**Formation energy, volume per atom and density for crystals of space group P6_3mc**

Below you will find 9 crystals of space group P6_3mc. Their formation energy, volume per atom and density were computed with MACE-MPA-0 in MACE 0.3.16. The mean atomic mass in the table is not a calculated result. It follows directly from the formula.

| crystal | formation energy (eV/atom) | mean atomic mass (u) | volume per atom (Å³) | density (g/cm³) |
|---|---|---|---|---|
| NdAuSn | -0.845 | 153 | 25.39 | 10.03 |
| Li2SO | -1.220 | 15 | 12.56 | 2.05 |
| TiSnO4 | -2.311 | 38 | 27.42 | 2.33 |
| TiSiO4 | -3.044 | 23 | 20.84 | 1.86 |
| Ca2SiO4 | -3.001 | 25 | 14.38 | 2.84 |
| TiGeO4 | -2.464 | 31 | 23.07 | 2.21 |
| SmCuSn | -0.608 | 111 | 22.87 | 8.05 |
| MgS | -1.424 | 28 | 23.22 | 2.02 |
| HfSiO4 | -3.188 | 45 | 23.42 | 3.20 |

On the whole, a higher density goes with a higher mean atomic mass in this table. Expect some exceptions. The tendency does not hold for Ca2SiO4 and TiGeO4. The density of Ca2SiO4 is 2.84 g/cm³ and that of TiGeO4 is 2.21 g/cm³, but the mean atomic mass of Ca2SiO4 (25 u) is lower than that of TiGeO4 (31 u). For TiGeO4 the larger volume per atom decides the comparison. At 23.07 Å³ against 14.38 Å³ for Ca2SiO4, it ends up less dense than Ca2SiO4 despite its heavier atoms. The highest density in the table belongs to NdAuSn (10.03 g/cm³). The lowest density belongs to TiSiO4 (1.86 g/cm³). The series TiSiO4 1.86 g/cm³, TiGeO4 2.21 g/cm³, TiSnO4 2.33 g/cm³ shows a steady rise in density as one element moves down its group. The 3 crystals that contain tin have a mean density of 6.80 g/cm³. For the others the mean is 2.36 g/cm³.